## Calculated ionisation energy, minimum direct gap and electron affinity of films that contain germanium

The ionisation energy, minimum direct gap and electron affinity of the 8 films that contain germanium in the following table are calculated values, obtained with rev-vdW-DF2 as implemented in CP2K. Before these calculations, all structures were relaxed with PBE.

```
crystal         crystal structure             film  ionisation energy (eV)  minimum direct gap (eV)  electron affinity (eV)
SiGe(11-20)                  P3m1  4.0 Å, H-capped                   5.193                     2.20                   2.997
Si2Ge3Sn(100)              Pmn2_1  4.1 Å, H-capped                   5.153                     2.12                   3.204
SiGe2Sn(11-20)               P3m1  6.2 Å, H-capped                   5.189                     2.13                   3.427
Ge5Sn(11-20)                 P3m1  6.3 Å, H-capped                   4.816                     1.26                   3.886
Si3Ge3SnC(010)                 Cm            3.8 Å                   4.759                     0.84                   4.049
Si2Ge2SnC(100)               Imm2            3.8 Å                   5.078                     1.12                   4.224
SnGeSiC(11-20)               P3m1            7.5 Å                   4.432                     0.17                   4.258
Ge3TeSeS(010)                  Cm            6.0 Å                   5.183                     0.87                   4.540
```

At one end of the range stands SiGe(11-20), whose ionisation energy of 5.193 eV is the highest in the table, and at the other end SnGeSiC(11-20), with 4.432 eV. The minimum direct gap and the ionisation energy tend to rise together: where the minimum direct gap is larger, the ionisation energy is mostly higher too.

Ge5Sn(11-20) and Ge3TeSeS(010) go against this: Ge5Sn(11-20) has the larger minimum direct gap of the two (1.26 eV against 0.87 eV), yet its ionisation energy is lower (4.816 eV against 5.183 eV). For the 3 crystals that contain carbon, the mean ionisation energy comes to 4.756 eV, and for the others to 5.107 eV.